Calculated elastic constant C12, Young's modulus and Poisson's ratio of crystals that contain antimony

The 8 crystals that contain antimony below are listed with their elastic constant C12, Young's modulus and Poisson's ratio, computed by SevenNet-0 in SevenNet 0.13.0.

<table>
<tr><th>crystal</th><th>C12 (GPa)</th><th>Young's modulus (GPa)</th><th>Poisson's ratio</th></tr>
<tr><td>V3Sb7 (Im-3m)</td><td>57.91</td><td>54</td><td>0.3726</td></tr>
<tr><td>Si2Sb2O7 (Fd-3m)</td><td>179.69</td><td>200</td><td>0.3571</td></tr>
<tr><td>In3SbAsP (P3m1)</td><td>29.50</td><td>37</td><td>0.3441</td></tr>
<tr><td>Ta3Sb (Pm-3n)</td><td>164.61</td><td>211</td><td>0.3396</td></tr>
<tr><td>TiFeSb (half-Heusler)</td><td>92.33</td><td>130</td><td>0.3339</td></tr>
<tr><td>AlGa2Sb3 (P3m1)</td><td>33.16</td><td>44</td><td>0.3321</td></tr>
<tr><td>CaSb2O6 (Fm-3m)</td><td>61.52</td><td>253</td><td>0.2411</td></tr>
<tr><td>KNaSb2O6 (R3)</td><td>67.07</td><td>65</td><td>0.2184</td></tr>
</table>

The table shows a broad positive relation between Young's modulus and elastic constant C12: a higher Young's modulus usually accompanies a higher elastic constant C12. A deviation: CaSb2O6 has Young's modulus 253 GPa and elastic constant C12 61.52 GPa, while Si2Sb2O7 has Young's modulus 200 GPa and elastic constant C12 179.69 GPa. Although the Young's modulus of CaSb2O6 is higher, its elastic constant C12 is lower.